Calculated formation energy and mean nearest-neighbour distance of crystals that contain nitrogen

For 15 crystals that contain nitrogen we ran rSCAN calculations in VASP 6.6.1. The table shows the resulting formation energy and mean nearest-neighbour distance. The mean atomic mass does not come out of the calculations but follows from the chemical formula.

| crystal | formation energy (eV/atom) | mean nearest-neighbour distance (Å) | mean atomic mass (u) |
|---|---|---|---|
| AlB3N4 (P-43m) | -1.15 | 1.636 | 14.43 |
| ScB3N4 (P-43m) | -0.77 | 1.692 | 16.68 |
| VN (NiAs type) | -1.26 | 2.061 | 32.47 |
| Al4SbAsN2 (P-42m) | -0.59 | 2.099 | 41.58 |
| InAlN2 (P3m1) | -0.79 | 1.948 | 42.45 |
| Ga3AsN4 (P3m1) | -0.18 | 1.952 | 42.51 |
| Ti2TaN3 (R32) | -1.52 | 2.165 | 53.12 |
| NbN (WC type) | -1.40 | 2.227 | 53.46 |
| NbMoN2 (P6_3/mmc) | -0.85 | 2.174 | 54.22 |
| InN (WC type) | 0.46 | 2.361 | 64.41 |
| InN (wurtzite) | -0.12 | 2.161 | 64.41 |
| TaNb2N3 (R32) | -1.31 | 2.229 | 68.13 |
| TaMo2N3 (R32) | -0.77 | 2.189 | 69.15 |
| Ba2NCl (R-3m) | -1.59 | 2.920 | 81.03 |
| AlIn2Sb2N (I-4m2) | 0.05 | 2.466 | 85.69 |

Crystals with a higher mean atomic mass tend to have a larger mean nearest-neighbour distance as well, though not in every case. The tendency does not hold for InN (wurtzite) and NbN. The mean atomic mass of InN (wurtzite) is 64.41 u and that of NbN is 53.46 u, but the mean nearest-neighbour distance of InN (wurtzite) (2.161 Å) is smaller than that of NbN (2.227 Å).

A further counterexample: TaMo2N3 has a higher mean atomic mass than InN (WC type) (69.15 u and 64.41 u), yet the mean nearest-neighbour distance of TaMo2N3 is smaller, at 2.189 Å against 2.361 Å for InN (WC type). Ba2NCl comes out on top in mean nearest-neighbour distance, at 2.920 Å, while AlB3N4 sits at the bottom with 1.636 Å.